# Crystals of space group P6_3/mmc: density and volume per atom

The table lists the density and volume per atom of 11 crystals of space group P6_3/mmc, calculated with PBEsol+D3(BJ) in the unnamed plane-wave code. Mean atomic mass is set by the formula alone and is not a calculated quantity.

| crystal | density (g/cm³) | mean atomic mass (u) | volume per atom (Å³) |
|---|---|---|---|
| In2Sb | 7.8 | 117.13 | 24.9 |
| MoTe2 | 8.6 | 117.05 | 22.7 |
| Ge | 5.4 | 72.63 | 22.2 |
| WSe2 | 10.1 | 113.93 | 18.7 |
| MoS2 | 5.4 | 53.36 | 16.5 |
| WS2 | 8.3 | 82.65 | 16.5 |
| Al | 2.9 | 26.98 | 15.6 |
| Rh | 13.0 | 102.91 | 13.2 |
| Cu | 9.8 | 63.55 | 10.8 |
| BN | 2.4 | 12.41 | 8.7 |
| C | 3.6 | 12.01 | 5.6 |

The highest density in the table belongs to Rh (13.0 g/cm³), the lowest to BN (2.4 g/cm³). Looking across the table, mean atomic mass and density mostly move together, a higher mean atomic mass usually meaning a higher density.

In2Sb runs against this trend: its mean atomic mass is higher than that of Rh (117.13 u against 102.91 u), yet its density, at 7.8 g/cm³, is lower than the 13.0 g/cm³ of Rh. More room per atom explains why In2Sb is less dense than Rh despite its heavier atoms. The volume per atom is 24.9 Å³ for In2Sb and 13.2 Å³ for Rh.